Below, 8 crystals of space group Pn-3m are compared by their lattice parameter a, electronic permittivity and effective electron mass. Every entry is a calculated result, obtained with PBEsol in VASP 6.6.1.

```
crystal   a (Å)  electronic relative permittivity  electron mass (mₑ)
NaLi3Te2   6.71                               4.8                0.37
Na3LiTe2   7.10                               4.5                0.22
KNa3O2     5.80                               3.4                0.33
Na3LiO2    5.36                               3.2                0.37
Ca2Cl3F    6.41                               3.0                0.72
NaLi3O2    4.92                               3.0                0.54
SiC2N4     6.67                               2.6                1.22
Sr2ClF3    6.16                               2.5                0.50
```

The electronic permittivity and the effective electron mass tend to move in opposite directions. The tendency does not hold for Ca2Cl3F and Sr2ClF3. Of the two, Ca2Cl3F has the higher electronic permittivity, at 3.0 compared with 2.5. Its effective electron mass, however, is larger: 0.72 mₑ compared with 0.50 mₑ.